In this table you will find 9 films with (001) faces. I computed their mean nearest-neighbour distance and surface energy with EAM, running LAMMPS.

```
crystal,crystal structure,film,mean nearest-neighbour distance (Å),surface energy (J/m²)
Ag(001),fcc,12.4 Å,2.874,0.7
Al(001),fcc,8.0 Å,2.821,0.9
TiAl2(001),I4_1/amd,12.2 Å,2.816,1.1
Al2CuAg2(001),C2/m,9.3 Å,2.747,1.2
TiW2(001),C2/m,9.0 Å,2.692,2.0
TiCu(001),P4/nmm,11.7 Å,2.602,1.8
Pd(001),Fd-3m,6.6 Å,2.577,1.7
Ni(001),fcc,19.3 Å,2.487,1.9
Al2CoNi(001),Cmcm,4.1 Å,2.453,2.7
```

If I compare two crystals from the table, the one with the higher surface energy more often than not has the smaller mean nearest-neighbour distance. Compare TiW2(001) and Pd(001). The surface energy is 2.0 J/m² for TiW2(001) and 1.7 J/m² for Pd(001), the mean nearest-neighbour distance 2.692 Å and 2.577 Å. Here the crystal with the higher surface energy has the larger mean nearest-neighbour distance, contrary to the trend. I find the highest surface energy for Al2CoNi(001), at 2.7 J/m², and the lowest for Ag(001), at 0.7 J/m².